Crystals of four elements: maximum zone-centre phonon frequency without LO shift, elastic constant C13 and elastic constant C12

Let's look at 11 crystals of four elements. We use UPET with PET-OMat-S to calculate their maximum zone-centre phonon frequency without LO shift, elastic constant C13 and elastic constant C12, and the table sums them up.

```
crystal      structure  max. phonon at Γ, no LO shift (cm⁻¹)  C13 (GPa)  C12 (GPa)
Cs2Rb2PCl         R-3m                                   176       5.95       7.59
AlGa2In2As5      I-4m2                                   347      41.52      21.98
Cd3Hg2SeS4         R3m                                   276      33.01      37.97
NaYNi4Si2        P-6m2                                   381      16.86      67.18
ZnCd2CuO4         P3m1                                   521      83.89      83.50
Mg4WSiO8          P3m1                                   860      62.35      99.04
SrFe2SnO6       P4/mmm                                   561     103.62     106.42
Al2FeRuO6           R3                                   649     106.59     143.56
ZrHfTaN3          P3m1                                   531     220.74     174.10
CoNiCuMo         I-4m2                                   259     174.57     201.36
Al4InAs4N          R3m                                   678      40.95     569.56
```

If we compare any two crystals, the one with the higher elastic constant C12 most often has the higher elastic constant C13 as well. Take Al4InAs4N and SrFe2SnO6. The elastic constant C12 of Al4InAs4N is higher, 569.56 GPa against 106.42 GPa, but its elastic constant C13, 40.95 GPa, is lower than that of SrFe2SnO6, 103.62 GPa.